## Comparing work function and maximum atomic spin moment across films with (11-20) faces

For this part of the report we calculated the work function and maximum atomic spin moment of 16 films with (11-20) faces using LDA in VASP, and the results are collected in the table.

| crystal | crystal structure | film | work function (eV) | max. spin moment of an atom (μB) |
|---|---|---|---|---|
| MnTe(11-20) | NiAs type | 8.1 Å | 4.644 | 2.691 |
| NaSmS2(11-20) | R-3m | 4.0 Å | 4.620 | 5.202 |
| TiClF(11-20) | P6_3/mmc | 4.0 Å | 4.414 | 1.007 |
| CoIr(11-20) | R-3m | 7.8 Å | 4.959 | 1.480 |
| MnBi(11-20) | NiAs type | 4.1 Å | 4.431 | 2.998 |
| NiPd(11-20) | R-3m | 5.3 Å | 5.125 | 0.882 |
| MnSiSb2(11-20) | P3m1 | 4.0 Å | 4.984 | 3.353 |
| NiPt(11-20) | R-3m | 8.0 Å | 5.390 | 0.799 |
| Fe3CoNiPt(11-20) | P3m1 | 6.0 Å | 5.321 | 2.724 |
| Co2Pt3Ir(11-20) | – | 8 Å, Ir at the surface | 5.537 | 1.717 |
| CoPt(11-20) | R-3m | 5.3 Å | 5.278 | 1.921 |
| FeCo2Pt3(11-20) | – | 8 Å, Fe at the surface | 5.169 | 2.989 |
| NaFeO2(11-20) | R-3m | 8.6 Å | 3.425 | 2.486 |
| CrCuSe2(11-20) | R3m | 5.5 Å | 5.052 | 2.970 |
| CoAg(11-20) | WC type | 5.3 Å | 4.672 | 1.649 |
| Co2NiPt3(11-20) | – | 8 Å, Ni at the surface | 5.307 | 1.794 |

The maximum atomic spin moment ranges from 0.799 μB for NiPt(11-20) up to 5.202 μB for NaSmS2(11-20). In this table we could not see any clear relation between the work function and the maximum atomic spin moment.